**Point defects in crystals that contain hafnium: distance to the site's neighbours and change in volume per atom**

For 18 point defects in crystals that contain hafnium we calculated the distance to the site's neighbours and change in volume per atom with MACE-MPA-0 in MACE, and the results are gathered in the table below.

| crystal | crystal structure | defect | mean distance to neighbours (Å) | change in volume (%) |
|---|---|---|---|---|
| Hf | Cmcm | 3.12% Zr, +0.75% biaxial strain in the (10-10) plane | 3.17 | 0.10 |
| HfAl2 | P6_3/mmc | Sc-doped, cell of 36 atoms | 3.15 | 0.41 |
| Hf5Ge3 | P6_3/mcm | 16.7% Al | 2.93 | 0.86 |
| HfB2 | P6/mmm | 25% Mg | 2.52 | -0.97 |
| Hf2Ti2CN3 | P4/mmm | S-doped, cell of 32 atoms | 2.41 | 2.81 |
| HfTi2NbO8 | Cmm2 | P-doped, cell of 24 atoms | 2.40 | 0.86 |
| Hf3CN2 | P2/m | 12.5% O | 2.35 | 0.31 |
| HfTeF2 | P4/mmm | Bi-doped, cell of 32 atoms | 2.32 | 3.62 |
| Hf2Nb2CN3 | Pm | 16.7% O, −0.75% biaxial strain in the (001) plane | 2.32 | 0.60 |
| HfC | rock salt | Mn-doped, cell of 32 atoms | 2.27 | -1.38 |
| Hf3TiN4 | Pmmm | W-doped, cell of 32 atoms | 2.25 | -0.69 |
| HfTaNb4N6 | Amm2 | C-doped, cell of 24 atoms | 2.22 | 0.42 |
| HfSiO4 | I4_1/amd | 25% Nb | 2.18 | -0.16 |
| HfSn3O8 | P2/m | In-doped, cell of 24 atoms | 2.17 | 1.57 |
| HfSiC2 | Cm | Sc-doped, −1.5% biaxial strain in the (11-20) plane, cell of 32 atoms | 2.14 | -0.01 |
| HfO2 | rutile | 12.5% N | 2.07 | 0.77 |
| Sr2HfRuO6 | I4/m | 16.7% N | 2.04 | 0.95 |
| HfSiGe2O8 | Cmmm | 12.5% N | 2.01 | 5.64 |

In this table the change in volume per atom and the distance to the site's neighbours show no clear relation to each other.